In the table that follows, each of 6 crystals of space group Pmma is listed with its volume per atom and minimum optical phonon frequency, as calculated in the chgnet package with CHGNet 0.3.0.

| crystal | volume per atom (Å³) | min. optical phonon at Γ (cm⁻¹) |
|---|---|---|
| ZnAl | 15.798 | 40 |
| MgZn | 18.027 | 36 |
| HfWO5 | 13.039 | -34 |
| WGeO5 | 11.388 | -183 |
| WSiO5 | 11.447 | -130 |
| TiWO5 | 12.110 | -383 |

The volume per atom and the minimum optical phonon frequency tend to rise together: where the volume per atom is larger, the minimum optical phonon frequency is usually higher too. A case that runs against it is MgZn, whose volume per atom of 18.027 Å³ exceeds the 15.798 Å³ of ZnAl, while its minimum optical phonon frequency of 36 cm⁻¹ is lower than the value for ZnAl, 40 cm⁻¹. The volume per atom ranges from 11.388 Å³ for WGeO5 up to 18.027 Å³ for MgZn. Before reading the table further, recall the convention used for phonon frequencies. A negative value stands for an imaginary frequency, so any crystal showing one cannot be stable in the structure that was computed.